**Computed distance to the site's neighbours, change in volume per atom and density of states near the Fermi level of point defects in crystals that contain cobalt**

Below are the distance to the site's neighbours, change in volume per atom and density of states near the Fermi level of 7 point defects in crystals that contain cobalt. All values come from PBEsol calculations run in Quantum ESPRESSO 7.5.

| crystal | crystal structure | defect | mean distance to neighbours (Å) | change in volume (%) | DOS within 0.4 eV of the Fermi level (states/eV per atom) |
|---|---|---|---|---|---|
| FeCoB2 | Pmn2_1 | 25% Al | 2.213 | 2.0 | 0.5 |
| CoNi3Si8 | Pm-3m | 12.5% As | 2.400 | 3.8 | 0.3 |
| V2Co3Si4 | P-3m1 | 16.7% Pd | 2.473 | 3.4 | 0.6 |
| CoRu | P3m1 | 25% Fe | 2.553 | −0.3 | 1.1 |
| NbCo2Ni | P4/mmm | 12.5% Zr | 2.588 | 0.8 | 0.8 |
| CoCu5 | P-3m1 | 20% Pd | 2.599 | 6.7 | 0.6 |
| Al2Co3Ir3 | P-6m2 | 11.1% Ni | 2.615 | 0.0 | 1.2 |

Looking at the density of states near the Fermi level, Al2Co3Ir3 with 11.1% Ni comes out on top with 1.2 states/eV per atom, and CoNi3Si8 with 12.5% As comes last with 0.3 states/eV per atom. On the whole, the distance to the site's neighbours goes up with the density of states near the Fermi level: where the density of states near the Fermi level is higher, the distance to the site's neighbours is mostly larger too. One exception is CoRu with 25% Fe compared with CoCu5 with 20% Pd: CoRu with 25% Fe has the higher density of states near the Fermi level of the two (1.1 states/eV per atom against 0.6 states/eV per atom), yet its distance to the site's neighbours is smaller (2.553 Å against 2.599 Å).